Calculated change in volume per atom and distance to the site's neighbours of nickel-doped crystals

What follows is a table of 12 nickel-doped crystals. The change in volume per atom and distance to the site's neighbours given for each were calculated in UPET with PET-OMat-S+D3(BJ).

| crystal | crystal structure | defect | change in volume (%) | mean distance to neighbours (Å) |
|---|---|---|---|---|
| Co4Si3Ge | R3 | Ni-doped, cell of 32 atoms | 0.22 | 2.544 |
| Ti5Pd3Si8 | Pm | Ni-doped, cell of 32 atoms | -1.03 | 2.488 |
| MoSe2 | P6_3/mmc | Ni-doped, cell of 24 atoms | -0.86 | 2.487 |
| WSe2 | P6_3/mmc | Ni-doped, cell of 54 atoms | -0.35 | 2.487 |
| MgSe | zinc blende | Ni-doped, cell of 54 atoms | -0.83 | 2.426 |
| LiCrS2 | C2/m | Ni-doped, cell of 32 atoms | -1.02 | 2.364 |
| GaSe | P6_3/mmc | Ni-doped, cell of 32 atoms | -1.16 | 2.329 |
| NaFeO2 | C2/m | Ni-doped, cell of 32 atoms | -0.70 | 2.113 |
| La2AlFeO6 | R-3 | Ni-doped, cell of 40 atoms | 1.00 | 2.028 |
| ZnCoO3 | R-3 | Ni-doped, cell of 40 atoms | -0.46 | 2.003 |
| SrTiO3 | cubic perovskite | Ni-doped, cell of 40 atoms | -0.39 | 1.971 |
| ZrO2 | P4_2/nmc | Ni-doped, cell of 24 atoms | -1.75 | 1.901 |

Of all the crystals in the table, Ni-doped La2AlFeO6 has the largest change in volume per atom, 1.00 %, and Ni-doped ZrO2 the smallest, -1.75 %. For the crystals at hand, the distance to the site's neighbours does not follow the change in volume per atom in any recognisable way.